## Films with (11-20) faces compared by band gap, surface energy and ionisation energy

For 10 films with (11-20) faces, the band gap, surface energy and ionisation energy were computed with PBEsol, using ABINIT. The results are given in the table.

```
crystal          crystal structure    film  band gap (eV)  surface energy (J/m²)  ionisation energy (eV)
K4HgP2(11-20)                 R-3m   5.6 Å           0.63                    0.3                    2.15
GeS(11-20)                     R3m  11.3 Å           0.79                    0.3                    4.88
LiAlO2(11-20)                 R-3m   9.8 Å           3.53                    2.2                    5.82
RbTiPBr2(11-20)              P-6m2   4.2 Å           0.61                    0.2                    3.52
InAlN2(11-20)                 P3m1   8.3 Å           0.86                    1.5                    5.35
Li3N(11-20)                 P6/mmm  12.6 Å           0.73                    0.9                    3.66
AlP(11-20)                wurtzite   7.7 Å           1.80                    0.9                    5.88
GaAlN2(11-20)                 P3m1   9.4 Å           2.34                    2.1                    5.88
GaInSb2(11-20)                P3m1   4.4 Å           1.26                    0.4                    5.07
In2CS(11-20)                  P3m1   3.8 Å           1.11                    0.7                    5.19
```

The surface energy ranges from 0.2 J/m² for RbTiPBr2(11-20) to 2.2 J/m² for LiAlO2(11-20). Crystals with a higher surface energy mostly have a higher ionisation energy as well, though this is a tendency and not a strict rule. The trend does not hold for Li3N(11-20) and GaInSb2(11-20). The surface energy is 0.9 J/m² for Li3N(11-20) and 0.4 J/m² for GaInSb2(11-20), while the ionisation energy is 3.66 eV and 5.07 eV respectively, so the ionisation energy of Li3N(11-20) is lower. The 4 crystals that contain aluminium have a mean surface energy of 1.7 J/m², compared with 0.5 J/m² for the others.